The table below lists the density of states near the Fermi level, maximum atomic spin moment and substitution energy of 6 tungsten-doped crystals, all calculated with r2SCAN in the unnamed code.

```
crystal	crystal structure	defect	DOS within 0.4 eV of the Fermi level (states/eV per atom)	max. spin moment of an atom (μB)	substitution energy (eV)
Fe	bcc	W-doped, cell of 32 atoms	0.7	2.78	0.549
CrIr3	Cu3Au type	W-doped, cell of 32 atoms	0.7	2.48	-0.428
TiCrN2	R-3m	W-doped, cell of 28 atoms	0.3	2.21	4.253
Co	fcc	W-doped, cell of 27 atoms	0.8	1.96	1.423
TaNb2Co3	P4/mmm	W-doped, cell of 24 atoms	0.5	1.73	0.773
Co3Mo	P6_3/mmc	W-doped, cell of 24 atoms	0.7	0.83	-0.103
```

In this table there is no clear relationship between the maximum atomic spin moment and the substitution energy. Of the crystals in the table, W-doped Fe has the largest maximum atomic spin moment (2.78 μB) and W-doped Co3Mo has the smallest maximum atomic spin moment (0.83 μB).